Calculated values of band gap and surface energy follow for 8 films with (110) faces that contain arsenic. Method: PBEsol. Program: GPAW 26.7.0.

```
crystal,crystal structure,film,band gap (eV),surface energy (J/m²)
AgAsPI(110),Pmm2,8.2 Å,0.0,0.1
CdSnAs2(110),I-42d,8.6 Å,0.6,0.5
Sb2AsS2(110),C2/m,14.7 Å,0.2,0.6
CdGeAs2(110),I-42d,16.8 Å,0.5,0.6
MgGeAs2(110),I-42d,10.6 Å,0.9,0.7
GaAs(110),zinc blende,16.0 Å,0.8,0.7
AlGaInAs3(110),C222_1,16.5 Å,0.4,1.1
ScTaGa2As2(110),F222,6.6 Å,0.0,1.3
```

No clear pattern links the band gap to the surface energy among these crystals.